Distance to the site's neighbours and change in volume per atom of bismuth-doped crystals

The table below gives distance to the site's neighbours and change in volume per atom for 14 bismuth-doped crystals. All values were obtained from PBEsol calculations carried out in VASP.

\begin{tabular}{lrrrr}
\hline
crystal & crystal structure & defect & mean distance to neighbours (Å) & change in volume (\%) \\
\hline
Pb4TeSe3 & Pm-3m & Bi-doped, cell of 32 atoms & 3.04 & -0.265 \\
Mg2HgTe2Se & I-4m2 & Bi-doped, cell of 30 atoms & 3.02 & 2.384 \\
PbSe & rock salt & Bi-doped, cell of 32 atoms & 2.99 & -0.243 \\
GeTe & R3m & Bi-doped, cell of 32 atoms & 2.97 & -0.508 \\
Ag2Te & P2\_1/c & Bi-doped, cell of 24 atoms & 2.96 & -0.047 \\
ZnCd3Se2S2 & P3m1 & Bi-doped, cell of 32 atoms & 2.80 & 1.370 \\
ZnSe & wurtzite & Bi-doped, +0.75\% biaxial strain in the (0001) plane, cell of 36 atoms & 2.63 & 1.347 \\
Si9Ge & R3m & Bi-doped, cell of 40 atoms & 2.62 & 1.403 \\
ZnS & P3m1 & Bi-doped, cell of 48 atoms & 2.61 & 2.104 \\
Rb2PbCl6 & Fm-3m & Bi-doped, cell of 36 atoms & 2.59 & 0.085 \\
HfSnO4 & Cmmm & Bi-doped, +3\% biaxial strain in the (001) plane, cell of 24 atoms & 2.23 & 1.653 \\
MgAlInO4 & R3m & Bi-doped, cell of 28 atoms & 2.23 & 6.082 \\
OsO2 & P4\_2/mnm & Bi-doped, cell of 24 atoms & 2.22 & 5.069 \\
Sr2HfTiO6 & I4/m & Bi-doped, cell of 40 atoms & 2.16 & 3.504 \\
\hline
\end{tabular}

As a rule, though not without exceptions, the crystals with the larger changes in volume per atom show the smaller distances to the site's neighbours. Bi-doped Mg2HgTe2Se runs against this trend. Its change in volume per atom is larger than that of Bi-doped Rb2PbCl6 (2.384 % against 0.085 %), yet its distance to the site's neighbours is larger (3.02 Å against 2.59 Å).